Formation energy, density and mean nearest-neighbour distance of crystals that contain tungsten

This page lists the formation energy, density and mean nearest-neighbour distance of 10 crystals that contain tungsten. I calculated all values with LDA in VASP.

\begin{tabular}{lrrrr}
\hline
crystal & structure & formation energy (eV/atom) & density (g/cm³) & mean nearest-neighbour distance (Å) \\
\hline
HfWO4 & P2\_1/c & -2.96 & 10.194 & 2.00 \\
Ba4Cr2WMoO12 & I4/mmm & -2.86 & 7.684 & 2.09 \\
WO3 & P-42\_1m & -2.49 & 7.026 & 1.81 \\
ZnCdW2O8 & P2 & -2.22 & 8.157 & 1.89 \\
ZrWS4 & P-6m2 & -1.17 & 5.896 & 2.47 \\
Nb4WCN4 & P3m1 & -1.09 & 9.739 & 2.19 \\
WMoN2 & Cm & -0.75 & 13.045 & 2.14 \\
WMo3N2 & C2/m & -0.54 & 11.773 & 2.09 \\
WSnSeS3 & P3m1 & -0.45 & 6.742 & 2.51 \\
WMo & Cmmm & 0.00 & 15.227 & 2.70 \\
\hline
\end{tabular}

Mean nearest-neighbour distance ranges from 1.81 Å for WO3 up to 2.70 Å for WMo. Crystals with a larger mean nearest-neighbour distance mostly have a higher formation energy as well, though not in every case. ZrWS4 does not fit the trend. Compared with WMo3N2, its mean nearest-neighbour distance is larger (2.47 Å against 2.09 Å), while its formation energy is lower (-1.17 eV/atom against -0.54 eV/atom).